# Table: density and mean nearest-neighbour distance for crystals of space group P-1

Below are 6 crystals of space group P-1 with their density and mean nearest-neighbour distance. The values were calculated with EAM, using LAMMPS 22 Jul 2025. The mean atomic mass column comes from the formula, not from the calculations.

```
crystal  mean atomic mass (u)  density (g/cm³)  mean nearest-neighbour distance (Å)
AgAu4                     179            17.63                                 2.85
AgAuPt3                   178            19.17                                 2.76
TaW12Mo                   177            18.43                                 2.73
W3Mo                      162            16.93                                 2.73
AlCu                       45             5.59                                 2.45
Al4Co                      33             3.59                                 2.74
```

On the whole, the mean atomic mass is higher where the density is higher. An exception is AgAuPt3: its density is higher than that of AgAu4 (19.17 g/cm³ against 17.63 g/cm³), yet its mean atomic mass is lower (178 u against 179 u). The volume per atom is 16.87 Å³ for AgAu4 and 15.42 Å³ for AgAuPt3. That difference explains why AgAu4 is the less dense crystal despite its heavier atoms, since density is mean atomic mass divided by volume per atom.